We tabulate the elastic constant C13, lattice parameter a and elastic constant C33 for 11 crystals of space group P312. Every entry was calculated. The method is PET-OMat-S, and the program is UPET. Not all of these crystals are known to be makeable. Calculations like these cannot decide that. Some exist only on paper.

| crystal | C13 (GPa) | a (Å) | C33 (GPa) |
|---|---|---|---|
| TaAl10W | 64.56 | 4.94 | 238.51 |
| NbAl10W | 60.76 | 4.94 | 232.63 |
| NbAl10Mo | 62.42 | 4.93 | 228.54 |
| TiAl10W | 63.30 | 4.93 | 218.23 |
| Al10NiW | 71.09 | 4.88 | 208.75 |
| TaMnAl10 | 68.96 | 4.90 | 205.63 |
| TiNbAl10 | 61.61 | 4.98 | 191.06 |
| LaHfTaO6 | 88.61 | 5.42 | 147.42 |
| SrMoGeO6 | 48.16 | 5.15 | 114.09 |
| CdMoSnO6 | 58.72 | 5.34 | 108.25 |
| CaSnPbCl6 | 22.14 | 7.20 | 32.06 |

Crystals with a larger lattice parameter a mostly have a lower elastic constant C33. This is a tendency, not a strict rule. An exception: TaAl10W has a lattice parameter a of 4.94 Å, above the 4.88 Å of Al10NiW. Its elastic constant C33, 238.51 GPa, is higher than the 208.75 GPa of Al10NiW. The 7 crystals that contain aluminium have a mean lattice parameter a of 4.93 Å. The remaining crystals average 5.78 Å.